### Point defects in crystals that contain aluminium: maximum atomic spin moment, maximum shift of a host atom, defect formation energy and outward shift of the neighbours

The table lists the maximum atomic spin moment, maximum shift of a host atom, defect formation energy and outward shift of the neighbours of 9 point defects in crystals that contain aluminium, calculated with PBEsol in VASP 6.6.1.

\begin{tabular}{lrrrrrr}
\hline
crystal & crystal structure & defect & max. spin moment of an atom (μB) & max. shift of a host atom (Å) & defect formation energy (eV) & mean outward shift of neighbours (Å) \\
\hline
MnAlGe & P4/nmm & Ge vacancy, cell of 23 atoms & 2.005 & 0.22 & 2.342 & -0.09 \\
Al4AsP3 & Cm & As vacancy, cell of 31 atoms & 0.044 & 0.45 & 3.777 & -0.26 \\
Cs2NaAlCl6 & Fm-3m & Cl vacancy, cell of 29 atoms & 0.158 & 0.09 & 3.991 & -0.06 \\
AlBN2 & P3m1 & N vacancy (next to 1 B), cell of 35 atoms & 0.241 & 0.16 & 4.630 & 0.16 \\
GaAlP2 & P3m1 & Al vacancy, cell of 35 atoms & 0.176 & 0.15 & 4.851 & -0.15 \\
AlInCu2O4 & P-3m1 & In vacancy, cell of 31 atoms & 0.216 & 0.20 & 5.191 & 0.09 \\
AlIn5N6 & P3m1 & In vacancy (site 3 of 5), cell of 35 atoms & 0.477 & 0.17 & 6.320 & 0.14 \\
ScAlGa2O6 & R3 & Ga vacancy (site 2 of 2), cell of 39 atoms & 0.294 & 0.23 & 8.687 & 0.19 \\
K2NaAlF6 & Fm-3m & Al vacancy, cell of 39 atoms & 0.444 & 0.45 & 17.020 & 0.01 \\
\hline
\end{tabular}

The maximum shift of a host atom does not follow the maximum atomic spin moment in any clear way here.

Only neutral defects are considered, and atoms are exchanged with the pure elements in computing their energies.